**Lattice parameter a and density in a set of crystals with the rutile structure**

The table below lists the lattice parameter a and density of 15 crystals with the rutile structure, and every value in it was calculated with SCAN in VASP.

| crystal | a (Å) | density (g/cm³) |
|---|---|---|
| WO2 | 4.96 | 10.94 |
| IrSe2 | 5.60 | 9.57 |
| PbO2 | 5.01 | 9.27 |
| IrS2 | 5.30 | 8.26 |
| RuO2 | 4.47 | 7.10 |
| MoO2 | 4.63 | 6.21 |
| V2N | 4.70 | 6.08 |
| NbO2 | 4.98 | 5.75 |
| SnSe2 | 6.47 | 5.50 |
| PbBr2 | 7.07 | 5.37 |
| MoS2 | 5.83 | 4.82 |
| SiSe2 | 6.13 | 4.70 |
| SnBr2 | 7.03 | 4.26 |
| MgCl2 | 5.91 | 2.45 |
| CaCl2 | 6.38 | 2.19 |

- If we sort the table by lattice parameter a, PbBr2 comes out on top with 7.07 Å, and RuO2 sits at the bottom with 4.47 Å.
- The density and the lattice parameter a generally move in opposite directions here: where the density is higher, the lattice parameter a is usually smaller.
- The comparison of IrSe2 with V2N goes against the trend. Although IrSe2 has the higher density of the two, 9.57 g/cm³ rather than 6.08 g/cm³, its lattice parameter a is larger: 5.60 Å against 4.70 Å.
- It can also help to split the table into groups. The 5 crystals that contain oxygen have a mean lattice parameter a of 4.81 Å, while the rest have a mean of 6.04 Å.